Each row of the table is one of 11 crystals that contain lead. The columns give volume per atom, minimum direct gap and formation energy, calculated with r2SCAN and the unnamed program.

```
crystal       structure  volume per atom (Å³)  minimum direct gap (eV)  formation energy (eV/atom)
HgPbAsBr            R3m                  36.7                     1.46                     -0.2683
MgZn3Pb2Se6        P31m                  28.0                     1.03                     -0.7333
Zn3PbS4            P3m1                  22.6                     1.50                     -0.8130
Rb2PbO2      P2_12_12_1                  25.0                     2.85                     -1.3650
TiPbBi2O6          Pmm2                  17.1                     2.09                     -1.7504
MoPbO4           I4_1/a                  15.0                     3.14                     -1.9772
ZrSnPb2O6          Pmm2                  14.2                     3.02                     -2.1381
Ti2SnPb3O9           Cm                  13.0                     3.03                     -2.2158
CaZr2PbO6          Pmm2                  14.4                     3.79                     -3.0879
SrZr2PbO6          Pmm2                  14.5                     3.92                     -3.1321
SrZr2PbO6         I-42m                  14.0                     3.91                     -3.1420
```

A tendency appears when we sort by the formation energy. As the formation energy becomes higher, the minimum direct gap mostly becomes smaller. An exception to the trend: HgPbAsBr has a higher formation energy than MgZn3Pb2Se6 (-0.2683 eV/atom against -0.7333 eV/atom), but a larger minimum direct gap (1.46 eV against 1.03 eV).